Calculated shear modulus, Poisson's ratio and elastic constant C13 of crystals of space group R-3m that contain chlorine

For 8 crystals of space group R-3m that contain chlorine, the shear modulus, Poisson's ratio and elastic constant C13 were calculated with PET-OMAD-S, using UPET 0.3.1, and are collected in the following table.

| crystal | shear modulus (GPa) | Poisson's ratio | C13 (GPa) |
|---|---|---|---|
| K2HCl | 9.69 | 0.2406 | 10.32 |
| Pb2NCl | 22.52 | 0.3275 | 46.42 |
| Ca2PCl | 22.65 | 0.2462 | 19.13 |
| Ca2AsCl | 24.53 | 0.2196 | 15.11 |
| Sn2NCl | 19.58 | 0.3530 | 55.50 |
| Ca2NCl | 40.98 | 0.2289 | 32.61 |
| Na4TlBrCl4 | 12.69 | 0.2643 | 16.91 |
| SrNiCl6 | 9.64 | 0.2853 | 23.28 |

- The highest elastic constant C13 in the table is found for Sn2NCl (55.50 GPa), and the lowest for K2HCl (10.32 GPa).
- Where the Poisson's ratio is higher, the elastic constant C13 is mostly higher too.
- An exception is seen with Na4TlBrCl4 and Ca2NCl: Na4TlBrCl4 has the higher Poisson's ratio (0.2643 against 0.2289), yet its elastic constant C13 (16.91 GPa) is lower than that of Ca2NCl (32.61 GPa).
- When one element is exchanged for heavier members of the same group, as in Ca2NCl 32.61 GPa, Ca2PCl 19.13 GPa, Ca2AsCl 15.11 GPa, the elastic constant C13 falls at each step.